The following table gives the calculated gap between filled and empty levels and defect formation energy for each of 11 point defects in crystals that contain iodine. All values were obtained with PBEsol in Quantum ESPRESSO.

```
crystal	crystal structure	defect	gap between filled and empty levels (eV)	defect formation energy (eV)
NaI	rock salt	H interstitial, cell of 33 atoms	1.41	2.1
CsRbSnI6	F-43m	Rb-on-Cs antisite, cell of 36 atoms	0.00	0.3
Na3Ag3I2O2	P-4m2	Ag vacancy (10-fold site), cell of 29 atoms	0.00	0.7
Cu2AuI3	P3m1	I vacancy (site 3 of 6), cell of 35 atoms	0.00	3.2
Ba2SbI	P3m1	Sb-on-I antisite, cell of 36 atoms	0.00	3.9
CaMg2I6	–	I vacancy (next to 3 Mg), sheet, cell of 26 atoms	0.58	3.5
CsGeIBr2	Amm2	Br-on-I antisite, cell of 30 atoms	0.47	-0.4
CrH12IN4Cl2	C2/m	I-on-Cl antisite, cell of 40 atoms	1.99	1.1
Cd2PI	P3m1	P interstitial, cell of 37 atoms	0.00	1.3
Ca2IN	R-3m	Ca vacancy, cell of 27 atoms	0.08	5.2
BaSrPI	R3m	Sr-on-Ba antisite, cell of 28 atoms	1.39	0.0
```

No consistent connection between the gap between filled and empty levels and the defect formation energy can be discerned in these data. The defect energies are for neutral defects, with atoms exchanged with the pure elements.